Here we collect 14 crystals of space group Pm-3m. For each, the longitudinal speed of sound, density, elastic constant C12 and shear modulus were calculated with MACE-MPA-0, using MACE 0.3.16.

```
crystal  longitudinal speed of sound (km/s)  density (g/cm³)  C12 (GPa)  shear modulus (GPa)
Zr4C3N                                8.837            6.688     135.63               189.77
BaB6                                  8.693            4.371      66.72               122.19
Sc3InN4                               8.400            5.370     104.38               141.60
Sc4C3N                                8.241            3.789      91.37                77.09
TaNb3C4                               8.046            9.274     178.30               188.66
Sc3GaN                                7.365            4.318      65.11                89.53
Zr3HfN4                               6.979            8.725     140.72               125.00
Nb3InN4                               6.753            8.083     202.03                57.84
ZrHf3N4                               6.072           12.018     160.54               125.75
Hf3CrN4                               5.676           11.983     155.75               107.00
Sr3SiO                                4.830            3.966      22.48                35.58
Sc3TlB                                4.538            5.720      24.01                42.52
Sr3GaO                                4.100            4.279      23.94                26.38
Yb3SnO                                3.784            9.876      37.40                54.68
```

There is a general tendency for the shear modulus to be higher in crystals whose longitudinal speed of sound is higher. Not every pair follows this. Although Sc4C3N has a higher longitudinal speed of sound than ZrHf3N4 (8.241 km/s against 6.072 km/s), its shear modulus is lower (77.09 GPa against 125.75 GPa). BaB6 and TaNb3C4 form a further exception. The longitudinal speed of sound of BaB6 is higher (8.693 km/s against 8.046 km/s for TaNb3C4), while the shear modulus of BaB6 is lower, with 122.19 GPa against 188.66 GPa. Among these crystals, Zr4C3N has the highest longitudinal speed of sound, at 8.837 km/s, and Yb3SnO the lowest longitudinal speed of sound, at 3.784 km/s.